For 8 point defects in crystals that contain oxygen we calculated the maximum gap near the Fermi level and maximum atomic spin moment with PBE, using Quantum ESPRESSO. The results are collected in the table below. Structural relaxation was done separately, with PBEsol, ahead of the calculations reported here.

```
crystal	crystal structure	defect	max. gap near the Fermi level (eV)	max. spin moment of an atom (μB)
NaNbO3	R-3	Na vacancy, cell of 39 atoms	4.07	0.095
LiNbO3	R-3	Hf-doped, cell of 40 atoms	3.92	0.080
ZrO2	P4_2/nmc	Nb-doped, cell of 24 atoms	3.42	0.442
Si2GeO6	C2	Bi-doped, cell of 36 atoms	3.21	0.148
MgO	rock salt	Sb-doped, cell of 32 atoms	3.05	0.113
CO2	Ima2	12.5% P	2.11	0.281
ZrTiPb2O6	I4mm	16.7% N	1.63	0.550
MgZn3O4	Amm2	Zn vacancy (site 1 of 2), cell of 31 atoms	1.36	0.299
```

The table shows an inverse tendency between maximum atomic spin moment and maximum gap near the Fermi level. A larger maximum atomic spin moment mostly comes with a smaller maximum gap near the Fermi level. When Nb-doped ZrO2 and Sb-doped MgO are compared, the tendency is reversed: Nb-doped ZrO2 has the larger maximum atomic spin moment, 0.442 μB against 0.113 μB, yet its maximum gap near the Fermi level is larger, 3.42 eV against 3.05 eV. Of the crystals listed, ZrTiPb2O6 with 16.7% N has the largest maximum atomic spin moment (0.550 μB) and Hf-doped LiNbO3 has the smallest maximum atomic spin moment (0.080 μB).